Results for films that contain tellurium: band gap, ionisation energy and electron affinity

The following table lists 12 films that contain tellurium together with their band gap, ionisation energy and electron affinity, values that were obtained from PBEsol calculations carried out in Quantum ESPRESSO 7.5.

```
crystal	crystal structure	film	band gap (eV)	ionisation energy (eV)	electron affinity (eV)
SbTe(10-10)	P-3m1	5.0 Å	0.259	4.6	4.337
Ge2SnTe2Se(010)	Cm	8.3 Å	0.295	4.5	4.227
Cu2GeTe3(100)	Imm2	4.3 Å	0.423	4.6	4.131
Hg2TeSe(110)	Pmc2_1	7.7 Å	0.591	5.1	4.478
HgTe(100)	zinc blende	9.2 Å	0.601	4.9	4.285
Zn2Cd2Te3Se(11-20)	–	9 Å, Se at the surface	1.438	5.4	3.948
Cd2Pb3Te2S3(11-20)	R3m	4.2 Å	1.744	5.0	3.252
CdTe(11-20)	wurtzite	6.9 Å	1.826	5.5	3.647
ZnCd4Te5(11-20)	R3m	4.5 Å	2.033	5.4	3.351
MgCd4Te2Se3(11-20)	R3m	4.4 Å	2.084	5.7	3.591
Zn5TeSe2S2(11-20)	R3m	6.0 Å	2.087	5.7	3.575
MgZnTe2(11-20)	P3m1	8.8 Å	2.248	5.6	3.361
```

The mean ionisation energy is 5.5 eV among the 4 crystals that contain zinc and 5.0 eV among those that do not. In most cases, a crystal whose ionisation energy is higher than that of another also has the larger band gap of the two, though some pairs depart from this pattern. MgCd4Te2Se3(11-20) runs against this tendency: its ionisation energy of 5.7 eV is higher than that of MgZnTe2(11-20) (5.6 eV), yet its band gap, 2.084 eV, is smaller than the 2.248 eV found for MgZnTe2(11-20).